Comparing surface energy and density of states near the Fermi level among films with (110) faces

We begin with a table of 13 films with (110) faces. It shows the surface energy and density of states near the Fermi level of each crystal, calculated in VASP 6.6.1 with r2SCAN.

<table>
<tr><th>crystal</th><th>crystal structure</th><th>film</th><th>surface energy (J/m²)</th><th>DOS within 0.2 eV of the Fermi level (states/eV per atom)</th></tr>
<tr><td>Ru(110)</td><td>fcc</td><td>16.0 Å</td><td>2.91</td><td>1.1</td></tr>
<tr><td>NiRu(110)</td><td>P4/mmm</td><td>5.4 Å</td><td>2.80</td><td>1.5</td></tr>
<tr><td>Ta3Ru(110)</td><td>P4/mmm</td><td>4.5 Å</td><td>2.78</td><td>1.0</td></tr>
<tr><td>TaO2(110)</td><td>I4_1/amd</td><td>4.3 Å</td><td>2.33</td><td>0.4</td></tr>
<tr><td>Nb2Cr2CN(110)</td><td>P4mm</td><td>4.3 Å</td><td>2.10</td><td>0.5</td></tr>
<tr><td>MgNbPt2(110)</td><td>P4/mmm</td><td>8.1 Å</td><td>2.09</td><td>0.7</td></tr>
<tr><td>CrAl(110)</td><td>P4/nmm</td><td>12.6 Å</td><td>2.06</td><td>0.6</td></tr>
<tr><td>HfNbC2(110)</td><td>P4/mmm</td><td>4.5 Å</td><td>1.82</td><td>0.3</td></tr>
<tr><td>PtSi(110)</td><td>Pnma</td><td>7.6 Å</td><td>1.54</td><td>0.3</td></tr>
<tr><td>NiPdSi2(110)</td><td>Pmm2</td><td>11.4 Å</td><td>0.84</td><td>0.2</td></tr>
<tr><td>CaHg(110)</td><td>CsCl type</td><td>13.1 Å</td><td>0.64</td><td>0.5</td></tr>
<tr><td>PtSn4(110)</td><td>Ccce</td><td>8.4 Å</td><td>0.58</td><td>0.5</td></tr>
<tr><td>Cd(110)</td><td>I4/mmm</td><td>13.6 Å</td><td>0.33</td><td>0.3</td></tr>
</table>

The density of states near the Fermi level ranges from 0.2 states/eV per atom for NiPdSi2(110) to 1.5 states/eV per atom for NiRu(110). Broadly speaking, the density of states near the Fermi level increases with the surface energy in this set, so that a higher surface energy generally means a higher density of states near the Fermi level. Not every crystal fits this picture. For HfNbC2(110) the surface energy is 1.82 J/m², which is higher than the 0.58 J/m² of PtSn4(110), but for PtSn4(110) the density of states near the Fermi level is 0.5 states/eV per atom, and that of HfNbC2(110), 0.3 states/eV per atom, is lower. It is useful to divide the table into two groups. For the 3 crystals that contain ruthenium, the mean density of states near the Fermi level is 1.2 states/eV per atom. For the other crystals it is 0.4 states/eV per atom.